## Table of maximum shift of a host atom and outward shift of the neighbours: point defects in crystals that contain cobalt

For 7 point defects in crystals that contain cobalt, the maximum shift of a host atom and outward shift of the neighbours were calculated with r2SCAN, using VASP 6.6.1. The values are collected below.

| crystal | crystal structure | defect | max. shift of a host atom (Å) | mean outward shift of neighbours (Å) |
|---|---|---|---|---|
| ZrCoBi | half-Heusler | Zr vacancy, cell of 23 atoms | 0.044 | 0.0 |
| Co3NiSi8 | Pm-3m | Ni-on-Si antisite, cell of 24 atoms | 0.028 | 0.0 |
| Co2NiS4 | spinel | Ni vacancy, cell of 27 atoms | 0.032 | 0.0 |
| TaCoW2 | F-43m | W vacancy (next to 4 Co and 4 W), cell of 31 atoms | 0.049 | 0.0 |
| CoNi3Si8 | I4/mmm | Si-on-Ni antisite (site 1 of 2), cell of 24 atoms | 0.094 | 0.1 |
| CoNiSi4 | R-3m | Si-on-Co antisite, cell of 24 atoms | 0.117 | 0.1 |
| Mn2AlCo | F-43m | Al-on-Co antisite, cell of 32 atoms | 0.123 | 0.1 |

Sorting by outward shift of the neighbours roughly sorts by maximum shift of a host atom as well, in the same direction. The maximum shift of a host atom is largest for the Al-on-Co antisite in Mn2AlCo (0.123 Å) and smallest for the Ni-on-Si antisite in Co3NiSi8 (0.028 Å).